## Computed estimated Vickers hardness, effective hole mass and effective electron mass of crystals that contain phosphorus

For 11 crystals that contain phosphorus, the estimated Vickers hardness, effective hole mass and effective electron mass listed in the table are results of calculations carried out with GPAW at the PBEsol level.

| crystal | structure | estimated Vickers hardness (GPa) | hole mass (mₑ) | electron mass (mₑ) |
|---|---|---|---|---|
| Al3InP4 | P-43m | 6.3 | 0.4 | 0.46 |
| AlGeP | P3m1 | 7.0 | 0.2 | 0.34 |
| Al8As5P3 | Pm | 6.3 | 0.3 | 0.31 |
| Al4AsP3 | I-42m | 6.6 | 0.3 | 0.30 |
| Al4AsP3 | Amm2 | 6.6 | 0.3 | 0.30 |
| Al4As3P | Amm2 | 6.2 | 0.3 | 0.30 |
| Al6Sb3As2P | Pmm2 | 5.2 | 0.3 | 0.29 |
| Al4AsP3 | P-43m | 6.6 | 0.3 | 0.29 |
| Al4Sb3P | P-43m | 4.8 | 0.2 | 0.20 |
| Al2InSbP2 | I-4m2 | 5.3 | 0.2 | 0.19 |
| InP | wurtzite | 4.9 | 0.1 | 0.05 |

At one end of the range of estimated Vickers hardnesses stands AlGeP with 7.0 GPa, at the other Al4Sb3P with 4.8 GPa. On the whole, the effective electron mass and the estimated Vickers hardness rise together: where the effective electron mass is larger, the estimated Vickers hardness is usually higher too. A counterexample is provided by Al3InP4, whose effective electron mass is larger than that of Al4AsP3 (I-42m) (0.46 mₑ against 0.30 mₑ) while its estimated Vickers hardness is lower (6.3 GPa against 6.6 GPa). Those 3 crystals in the table that contain antimony show a mean estimated Vickers hardness of 5.1 GPa, the rest one of 6.3 GPa.